This table holds calculated maximum atomic spin moment, degree of spin polarisation near the Fermi level and density of states near the Fermi level of 9 crystals that contain oxygen. Method: RPBE, program: Quantum ESPRESSO. All geometries come from an earlier relaxation with PBE. Unlike the other columns, mean atomic mass needs no calculation beyond the formula.

| crystal | max. spin moment of an atom (μB) | degree of spin polarisation (%) | DOS within 0.2 eV of the Fermi level (states/eV per atom) | mean atomic mass (u) |
|---|---|---|---|---|
| FeRuBi2O6 (Cm) | 3.5 | 74.88 | 0.49 | 67 |
| TiFeO3 (R-3) | 3.4 | 100.00 | 0.44 | 30 |
| LaFeSO2 (P4/mmm) | 2.7 | 57.05 | 0.54 | 52 |
| LaVSO2 (P4/mmm) | 1.2 | 55.55 | 0.54 | 51 |
| NaRu2BiO6 (R3) | 1.1 | 51.77 | 0.43 | 53 |
| SrRuO3 (cubic perovskite) | 1.1 | 9.27 | 0.41 | 47 |
| Ba2NbRuO6 (P4/mmm) | 0.7 | 44.78 | 0.25 | 56 |
| TiNbPb2O6 (P4/mmm) | 0.2 | 13.06 | 0.25 | 65 |
| SrCaIrO4 (I4mm) | 0.2 | 13.32 | 0.50 | 55 |

The degree of spin polarisation near the Fermi level is highest for TiFeO3, at 100.00 %, and lowest for SrRuO3, at 9.27 %. A larger maximum atomic spin moment is mostly found in crystals whose degree of spin polarisation near the Fermi level is higher. SrCaIrO4 does not fit this trend. Its degree of spin polarisation near the Fermi level is higher than that of SrRuO3 (13.32 % against 9.27 %), yet its maximum atomic spin moment is smaller (0.2 μB against 1.1 μB).